Calculations with PET-OMat-S+D3(BJ) in UPET 0.3.1 gave the defect formation energy and outward shift of the neighbours of 14 aluminium vacancies shown in the table.

| crystal | crystal structure | defect | defect formation energy (eV) | mean outward shift of neighbours (Å) |
|---|---|---|---|---|
| Al3GaO6 | R3 | Al vacancy (site 3 of 3), cell of 69 atoms | 12.05 | 0.15 |
| GaAl3N4 | P-43m | Al vacancy, cell of 31 atoms | 9.76 | 0.19 |
| Al4GaInN6 | Cm | Al vacancy (site 2 of 4), cell of 35 atoms | 9.49 | 0.20 |
| Al5InN6 | Cm | Al vacancy (site 4 of 5), cell of 35 atoms | 9.48 | 0.20 |
| Al2InN3 | Cmc2_1 | Al vacancy (site 1 of 2), cell of 23 atoms | 9.11 | 0.22 |
| AlH3 | Fd-3m | Al vacancy, cell of 63 atoms | 6.55 | -0.15 |
| Ti2AlCuO6 | R3 | Al vacancy, cell of 39 atoms | 6.49 | 0.18 |
| Al4AsP3 | Cm | Al vacancy (site 2 of 4), cell of 31 atoms | 5.35 | -0.14 |
| AlGa3As3P | Pm | Al vacancy, cell of 31 atoms | 3.65 | -0.29 |
| AlGa5As6 | P3m1 | Al vacancy, cell of 47 atoms | 3.29 | -0.21 |
| GaAlP2 | R3m | Al vacancy, cell of 27 atoms | 2.96 | -0.07 |
| AlInSbP | R3m | Al vacancy, cell of 27 atoms | 2.54 | -0.43 |
| AlGa3Sb4 | Pmm2 | Al vacancy, cell of 31 atoms | 1.81 | -0.39 |
| AlSbSe3 | P3m1 | Al vacancy, cell of 34 atoms | 1.75 | -0.03 |

A larger outward shift of the neighbours mostly goes with a higher defect formation energy. The Al vacancy in AlSbSe3 and the Al vacancy in AlGa3As3P do not follow this tendency. The outward shift of the neighbours of the Al vacancy in AlSbSe3 is larger (-0.03 Å vs. -0.29 Å), yet its defect formation energy is lower than that of the Al vacancy in AlGa3As3P (1.75 eV vs. 3.65 eV). The tendency also fails for the Al vacancy in Al2InN3 relative to the Al vacancy in Al3GaO6. With outward shift of the neighbours values of 0.22 Å and 0.15 Å, the Al vacancy in Al2InN3 has the larger outward shift of the neighbours, whereas its defect formation energy of 9.11 eV is lower than the value of 12.05 eV for the Al vacancy in Al3GaO6. The highest defect formation energy in the table is that of the Al vacancy in Al3GaO6 (12.05 eV), the lowest that of the Al vacancy in AlSbSe3 (1.75 eV). Defect energies are for neutral defects, with atoms exchanged with the pure elements.